**Crystals that contain nitrogen, computed density, formation energy and mean nearest-neighbour distance**

The table lists density, formation energy and mean nearest-neighbour distance for 10 crystals that contain nitrogen, calculated with SevenNet-0 in SevenNet. The mass column is derived from the formula alone. Calculations like these say nothing about synthesis. Some of the crystals listed exist only on paper.

```
crystal    structure  mean atomic mass (u)  density (g/cm³)  formation energy (eV/atom)  mean nearest-neighbour distance (Å)
TaMoN2         P-3m1                    76             12.0                     -0.6776                                 2.21
HfSi2N4        I-42d                    42              6.5                     -1.1871                                 1.80
Ga2InN3       Cmc2_1                    49              6.3                     -0.3016                                 2.00
Zr4CN           P2/c                    65              6.3                     -0.9244                                 2.27
GeSn2N4           Pm                    52              5.5                      0.1663                                 1.96
Sc4AlInN6       C2/m                    34              5.0                     -1.4439                                 2.18
AlGa3As3N         Pm                    59              4.9                     -0.2819                                 2.22
Sc4AlGaN6     P4/mmm                    30              4.6                     -1.4813                                 2.13
Si2GeN4        I-42d                    26              4.2                     -0.7283                                 1.77
AlGa2P2N        Imm2                    40              3.9                     -0.4104                                 2.18
```

The table shows a tendency for density to follow mean atomic mass. Crystals with a higher mean atomic mass mostly have a higher density. Compare AlGa3As3N and HfSi2N4: mean atomic mass is 59 u and 42 u, density is 4.9 g/cm³ and 6.5 g/cm³. So AlGa3As3N has the higher mean atomic mass but the lower density. The lower density of AlGa3As3N comes from more room per atom, not lighter atoms. Volume per atom is 20.20 Å³ for AlGa3As3N and 10.63 Å³ for HfSi2N4. Since density is mean atomic mass divided by volume per atom, this outweighs the heavier atoms of AlGa3As3N. AlGa2P2N is also an exception: it has the higher mean atomic mass (40 u against 30 u for Sc4AlGaN6), yet its density is lower, at 3.9 g/cm³ against 4.6 g/cm³. Why AlGa2P2N is less dense than Sc4AlGaN6 even with heavier atoms: each atom of AlGa2P2N has 17.36 Å³, each atom of Sc4AlGaN6 only 10.74 Å³. As density is mean atomic mass over volume per atom, that accounts for it. Density ranges from 3.9 g/cm³ for AlGa2P2N to 12.0 g/cm³ for TaMoN2. For the 4 crystals that contain aluminium, the mean density comes to 4.6 g/cm³. The other crystals give 6.8 g/cm³.